## Notes on crystals of three elements: elastic constant C13, elastic constant C11 and maximum zone-centre phonon frequency without LO shift

Below you find the elastic constant C13, elastic constant C11 and maximum zone-centre phonon frequency without LO shift for 10 crystals of three elements. The numbers are calculated values. We used MACE-MPA-0 in MACE. The mean atomic mass is listed for comparison. It is worked out from the formula alone.

| crystal | C13 (GPa) | C11 (GPa) | max. phonon at Γ, no LO shift (cm⁻¹) | mean atomic mass (u) |
|---|---|---|---|---|
| Fe2PtRu (P4/mmm) | 170.45 | 165.69 | 199.09 | 102 |
| NbWC (P3m1) | 169.63 | 385.84 | 445.72 | 96 |
| NiCu2Pt (I4/mmm) | 144.33 | 208.80 | 216.38 | 95 |
| ZnAgPt2 (P4/mmm) | 129.31 | 204.65 | 177.17 | 141 |
| VCoGe (P6_3/mmc) | 112.28 | 331.55 | 228.30 | 61 |
| MgGeO3 (R32) | 87.18 | 291.66 | 670.13 | 29 |
| Cd7Se5S2 (R-3m) | 44.12 | 95.41 | 219.69 | 89 |
| InCu4Ag (P-6m2) | 43.20 | 66.68 | 203.30 | 79 |
| AlIn2Bi3 (P3m1) | 23.63 | 51.27 | 230.38 | 147 |
| LiCdH2 (P4/mmm) | 8.66 | 71.31 | 1065.06 | 30 |

Crystals with a higher elastic constant C11 tend to have a higher elastic constant C13 as well. VCoGe and Fe2PtRu break the pattern. VCoGe has the higher elastic constant C11, at 331.55 GPa against 165.69 GPa. Its elastic constant C13, 112.28 GPa, is lower than the 170.45 GPa of Fe2PtRu. MgGeO3 against ZnAgPt2 breaks the tendency too. The elastic constant C11 is 291.66 GPa for MgGeO3 and 204.65 GPa for ZnAgPt2, so MgGeO3 has the higher elastic constant C11. Even so, MgGeO3 has the lower elastic constant C13, with 87.18 GPa against 129.31 GPa. Fe2PtRu has the highest elastic constant C13 in the table, at 170.45 GPa. LiCdH2 has the lowest elastic constant C13, at 8.66 GPa. The mean elastic constant C13 is 148.03 GPa for the 3 crystals that contain platinum. It is 69.81 GPa for all the others.